## Computed values for point defects in crystals that contain aluminium: change in volume per atom and distance to the site's neighbours

Calculations with PBE, performed in Quantum ESPRESSO, provide the change in volume per atom and distance to the site's neighbours of 16 point defects in crystals that contain aluminium, which are shown in the table.

```
crystal     crystal structure                                         defect  change in volume (%)  mean distance to neighbours (Å)
CsAlH4                   Pnma                     Co-doped, cell of 24 atoms               -16.331                            1.545
AlInSbP                   R3m                     Ge-doped, cell of 28 atoms                -1.572                            2.531
ScAl2N3                 P-3m1                      O-doped, cell of 36 atoms                -0.172                            2.153
Al3PN2                   P3m1                      C-doped, cell of 24 atoms                 0.017                            1.965
Ta3AlC2              P6_3/mmc                                         25% Zn                 0.111                            2.984
CaAl2             cubic Laves                                       12.5% La                 0.633                            3.370
AlN                 rock salt                     Si-doped, cell of 32 atoms                 1.140                            2.043
Al4W                     I4/m                     Ta-doped, cell of 25 atoms                 1.192                            2.827
Sc2AlIn2N5               Imm2                                          10% O                 2.276                            2.379
Al2GaB2N5                 R3m                                          20% C                 2.456                            1.577
AlGa3In4N8                 Pm                     Sn-doped, cell of 32 atoms                 2.592                            2.116
NbAlMoC                 P-6m2                                         25% Cd                 2.620                            3.095
AlGaO3                   C2/m                                         25% Zn                 2.635                            1.933
AlNi                     Cmmm  25% Pd, −2% biaxial strain in the (110) plane                 3.575                            2.513
AlGaCu2Se4                I-4                     Hg-doped, cell of 32 atoms                 3.745                            2.696
Mg2AlGa3O8                 Cm                                        12.5% F                 6.181                            2.189
```

The change in volume per atom does not follow the distance to the site's neighbours in any evident way here. Among the crystals in the table, Mg2AlGa3O8 with 12.5% F has the largest change in volume per atom, at 6.181 %, and Co-doped CsAlH4 the smallest, at -16.331 %.